**Calculated surface energy and mean nearest-neighbour distance of films with (110) faces**

The following table reports calculated surface energy and mean nearest-neighbour distance for 8 films with (110) faces, obtained with PET-OMAD-S in UPET.

```
crystal        crystal structure    film  surface energy (J/m²)  mean nearest-neighbour distance (Å)
SnS(110)                    Pnma   3.8 Å                  0.312                                2.607
LaC2(110)                 I4/mmm  11.2 Å                  0.337                                1.750
Pb3TeSe2(110)               P2/m  11.4 Å                  0.423                                2.922
BeTe(110)            zinc blende  13.9 Å                  0.511                                2.400
Sn(110)                 I4_1/amd   4.2 Å                  0.564                                2.926
TiSiGe(110)                 Fdd2  10.6 Å                  1.761                                2.548
Al2CuRu(110)              P4/mmm   4.3 Å                  1.869                                2.534
MoSiGe(110)                 I4mm   6.9 Å                  1.914                                2.573
```

The highest surface energy in the table belongs to MoSiGe(110) (1.914 J/m²) and the lowest surface energy to SnS(110) (0.312 J/m²). Within this set, the mean nearest-neighbour distance and the surface energy show no clear relation to each other.